Calculated Poisson's ratio, volume per atom and bulk modulus of crystals that contain iodine

For each of 15 crystals that contain iodine, the table gives Poisson's ratio, volume per atom and bulk modulus. Values are results of SevenNet-l3i5+D3(BJ) calculations carried out with SevenNet 0.13.0.

```
crystal,structure,Poisson's ratio,volume per atom (Å³),bulk modulus (GPa)
LaYI6,R3,0.30,42.575,11.3
Sr2I3Br,P3m1,0.31,41.974,12.4
CaPb2I6,P3m1,0.30,41.084,12.6
Cs2SnI4Br2,I4/mmm,0.33,41.048,12.3
Pb2I3Br,P3m1,0.32,40.380,12.7
CdPb2I6,P3m1,0.32,39.446,13.6
HfTiI8,P2,0.28,37.572,12.5
Ca2I3Br,P3m1,0.30,37.352,13.8
YTaIBr7,P1,0.30,33.400,11.8
La3YI4O4,I4mm,0.25,25.561,30.7
LaYI2O2,Imma,0.25,24.918,30.5
Zn2PI,R3m,0.34,24.707,41.1
LaY3I4O4,I4mm,0.25,24.169,31.5
ZnI2O6,P3,0.28,14.348,39.5
Na2InH4IO4,P4/nmm,0.33,14.214,32.8
```

- In this table the volume per atom is largest for LaYI6 and smallest for Na2InH4IO4, with values of 42.575 Å³ and 14.214 Å³.
- Crystals with a larger volume per atom tend to have a lower bulk modulus, though not in every case.
- The tendency does not hold for CaPb2I6 compared with YTaIBr7. With a larger volume per atom (41.084 Å³, against 33.400 Å³ for YTaIBr7), CaPb2I6 has a higher bulk modulus, 12.6 GPa against 11.8 GPa.
- A mean volume per atom of 20.642 Å³ is found for the 5 crystals that contain oxygen, and one of 37.954 Å³ for the rest.

Not all of these crystals are known to be obtainable, and calculations of this kind cannot settle this. Some exist only on paper.